For 10 films with (010) faces, we calculated the electron affinity and ionisation energy with HSE06@PBE, using GPAW 26.7.0. The results are collected in the table. For the structure relaxation, PBE was used, which is not the method behind the values shown here.

| crystal | crystal structure | film | electron affinity (eV) | ionisation energy (eV) |
|---|---|---|---|---|
| Ga4As3P(010) | Cm | 6.0 Å | 4.529 | 5.48 |
| AlGa5P6(010) | Cm | 11.7 Å | 3.998 | 5.84 |
| Ge2Sn2Te3Se(010) | Cm | 6.5 Å | 3.986 | 5.00 |
| Si3Ge(010) | Imm2 | 19.3 Å, H-capped | 3.681 | 4.72 |
| AlGaInAs3(010) | Imm2 | 4.2 Å | 3.598 | 5.61 |
| ZnAs(010) | Pbca | 3.7 Å | 3.410 | 5.11 |
| GaAlN2(010) | Cm | 7.9 Å | 3.266 | 6.59 |
| ZrO2(010) | Pca2_1 | 10.2 Å | 3.178 | 8.20 |
| BaI2(010) | Pnma | 10.9 Å | 2.236 | 7.32 |
| CaF2(010) | Pnma | 5.5 Å | 1.449 | 10.34 |

The largest electron affinity in the table belongs to Ga4As3P(010) and the smallest electron affinity to CaF2(010). In most cases, the crystals whose ionisation energy is higher are those whose electron affinity is smaller. Ga4As3P(010) and Si3Ge(010) go against this tendency. The ionisation energy is 5.48 eV for Ga4As3P(010) and 4.72 eV for Si3Ge(010), so it is higher for Ga4As3P(010), but the electron affinity of Ga4As3P(010) is larger: 4.529 eV compared with 3.681 eV. Comparing AlGa5P6(010) with ZnAs(010) gives another case of this kind. Of the two, AlGa5P6(010) has the higher ionisation energy (5.84 eV, compared with 5.11 eV), yet its electron affinity (3.998 eV) is larger than that of ZnAs(010) (3.410 eV). On average, the electron affinity is 3.848 eV for the 4 crystals that contain gallium. For the remaining crystals it is 2.990 eV.